**Calculated Debye temperature and volume per atom for crystals of space group I-4m2**

The table below lists the Debye temperature and volume per atom of 15 crystals of space group I-4m2, all calculated with PET-OMat-S+D3(BJ) in UPET 0.3.1.

\begin{tabular}{lrr}
\hline
crystal & elastic Debye temperature (K) & volume per atom (Å³) \\
\hline
Al2GaP2N & 554 & 16.248 \\
Al6GaP7 & 519 & 20.248 \\
Al5As2P3 & 460 & 21.220 \\
GaIn2N3 & 428 & 14.241 \\
Al5Sb2P3 & 376 & 23.461 \\
Al2InAsP2 & 372 & 22.710 \\
Al2InAs2P & 336 & 23.560 \\
GaIn2As3 & 250 & 26.646 \\
Zn3TeSe2 & 242 & 24.468 \\
Zn5Te3Se2 & 231 & 25.932 \\
Mg5TeSe4 & 222 & 27.197 \\
Zn2CdTe2Se & 214 & 28.245 \\
ZnCd2Te3 & 167 & 32.423 \\
ZnHg2Te3 & 150 & 32.709 \\
Hg5TeSe4 & 140 & 30.626 \\
\hline
\end{tabular}

Crystals with a higher Debye temperature tend to have a smaller volume per atom. Compared with GaIn2N3, Al6GaP7 has a higher Debye temperature (519 K vs. 428 K) and still a larger volume per atom (20.248 Å³ vs. 14.241 Å³), contrary to the trend. Among these crystals, Al2GaP2N has the highest Debye temperature, 554 K, and Hg5TeSe4 the lowest Debye temperature, 140 K.